## Data on crystals that contain hafnium: volume per atom and density

The table below lists the volume per atom and density of 14 crystals that contain hafnium, all calculated with PBE in VASP 6.6.1.

| crystal | volume per atom (Å³) | density (g/cm³) |
|---|---|---|
| ZrHfN2 (C2/m) | 11.900 | 10.386 |
| ZrHfGe2O8 (P422) | 10.495 | 7.159 |
| MgHf11Si8 (P4/m) | 18.058 | 10.172 |
| HfTaPd2Si4 (Pm) | 16.079 | 8.838 |
| Zr3Hf3SiN7 (I4mm) | 11.630 | 9.539 |
| Hf4P3C (Pmmm) | 16.648 | 10.210 |
| Hf2SnO6 (Immm) | 11.055 | 9.541 |
| ZrHfAlN3 (P3m1) | 10.901 | 8.599 |
| LiHfFeO4 (I-4m2) | 11.564 | 6.262 |
| Ca2HfO4 (Pbam) | 13.391 | 5.715 |
| HfSi2SnO8 (P-4) | 20.384 | 3.268 |
| HfNbC2 (C2/c) | 11.845 | 10.354 |
| ZrHfW4 (F-43m) | 18.563 | 14.985 |
| Hf2Ti2Si3Ge (Pm) | 16.422 | 7.705 |

Across these entries, the volume per atom does not follow the density in any recognizable way. Dividing the mean atomic mass, in u, by the volume per atom, in Å³, and multiplying by 1.6605 yields the density in g/cm³. The volume per atom ranges from 10.495 Å³ for ZrHfGe2O8 up to 20.384 Å³ for HfSi2SnO8.